The following table contains the distance to the site's neighbours and change in volume per atom of 9 point defects in crystals that contain indium. These values were obtained by calculation with PBE+D3, run in CP2K 2026.2.

```
crystal         crystal structure                                            defect  mean distance to neighbours (Å)  change in volume (%)
In2SeS2                        Cc                                            25% Br                            3.033                 7.637
In4PN3                      P-43m                        Te-doped, cell of 32 atoms                            2.721                 2.450
AlInSbP                       R3m                        Sn-doped, cell of 28 atoms                            2.719                 1.638
InAs                  zinc blende                                          6.25% Ge                            2.627                 0.106
In8P3N5                      P3m1                                           11.1% S                            2.575                 0.086
La3In8Pb                     Pmmm                                          6.25% Cd                            3.355                -0.303
GaInAs2                       R3m  14.3% Zn, −1% biaxial strain in the (0001) plane                            2.445                -0.909
Al2GaIn3Sb3As3                 Cm                                          16.7% Ge                            2.623                -1.065
InBP2                       P-4m2                        Zn-doped, cell of 32 atoms                            2.356                -2.281
```

No crystal in the table exceeded In2SeS2 with 25% Br in change in volume per atom (7.637 %), and none fell below Zn-doped InBP2 (-2.281 %). Crystals with a larger change in volume per atom tended to have a larger distance to the site's neighbours as well. Compared with La3In8Pb with 6.25% Cd, Sn-doped AlInSbP had a larger change in volume per atom, 1.638 % against -0.303 %, and yet a smaller distance to the site's neighbours, 2.719 Å against 3.355 Å, contrary to the tendency.